Listed are 17 crystals of the CsCl type with their density and volume per atom, as calculated in UPET 0.3.1 with PET-OMat-S.

```
crystal  density (g/cm³)  volume per atom (Å³)
ReW               19.651                 15.63
InIr              14.781                 17.25
AgAu              14.088                 17.97
TmAu              13.557                 22.41
TaCu              13.439                 15.11
TiTa              10.836                 17.53
ThGa               9.824                 25.50
BiSb               9.256                 29.67
InBi               9.034                 29.76
NbCu               8.464                 15.35
CdO                8.382                 12.72
MnNi               7.638                 12.35
VCu                7.314                 13.00
CsAu               6.546                 41.84
MgCd               5.231                 21.70
MgTi               3.182                 18.83
NaSr               2.013                 45.62
```

Across these crystals, the density showed no clear dependence on the volume per atom. Densities follow from mean atomic mass divided by volume per atom. For mass in u and volume in Å³, a factor of 1.6605 gives the value in g/cm³. Although ReW and NbCu were close in volume per atom (15.63 Å³, 15.35 Å³), their density was not: 19.651 g/cm³ for ReW, 8.464 g/cm³ for NbCu.